**Calculated minimum optical phonon frequency and lattice parameter a of crystals of space group Pmmm that contain platinum**

The table lists 9 crystals of space group Pmmm that contain platinum with their minimum optical phonon frequency and lattice parameter a, calculated with EAM in LAMMPS.

```
crystal     min. optical phonon at Γ (cm⁻¹)  a (Å)
Co2NiPt                                  99   2.57
Fe3Ni5Pt4                                67   3.61
Fe3Ni4Pt                                 66   2.52
Co2PdPt                                  87   2.66
Fe2CoNi4Pt                              109   3.57
Co2CuPt                                  87   2.57
Ni2PdPt                                  82   2.66
Co3Ni7PdPt                               84   3.63
Fe5Co6Pt                                 96   2.82
```

The highest minimum optical phonon frequency in the table is found for Fe2CoNi4Pt (109 cm⁻¹), the lowest for Fe3Ni4Pt (66 cm⁻¹). In this set, the lattice parameter a and the minimum optical phonon frequency appear unrelated. A mean minimum optical phonon frequency of 94 cm⁻¹ is found for the 6 crystals that contain cobalt, against 72 cm⁻¹ for the rest.